**Results for crystals of space group I4/mmm that contain iridium: lattice parameter a and density of states near the Fermi level**

The lattice parameter a and density of states near the Fermi level of 7 crystals of space group I4/mmm that contain iridium were computed at the PBE level with CP2K. The table below collects the results. Unlike the other columns, the mean atomic mass was obtained from the formula alone.

```
crystal    a (Å)  DOS within 0.2 eV of the Fermi level (states/eV per atom)  mean atomic mass (u)
Sr2IrS2O2  4.113                                                       0.53                 66.23
Ni2IrSi6   3.920                                                       0.18                 53.12
Cu2Ir      2.651                                                       0.91                106.44
LuIr2Si2   4.056                                                       0.33                123.12
YIr2Si2    4.071                                                       0.34                105.90
LaIr2Si2   4.144                                                       0.38                115.90
CoIr2Si6   3.905                                                       0.36                 67.99
```

The lattice parameter a showed no clear dependence on mean atomic mass across the table. At 4.144 Å, LaIr2Si2 showed the largest lattice parameter a of the table. Cu2Ir showed the smallest lattice parameter a, at 2.651 Å.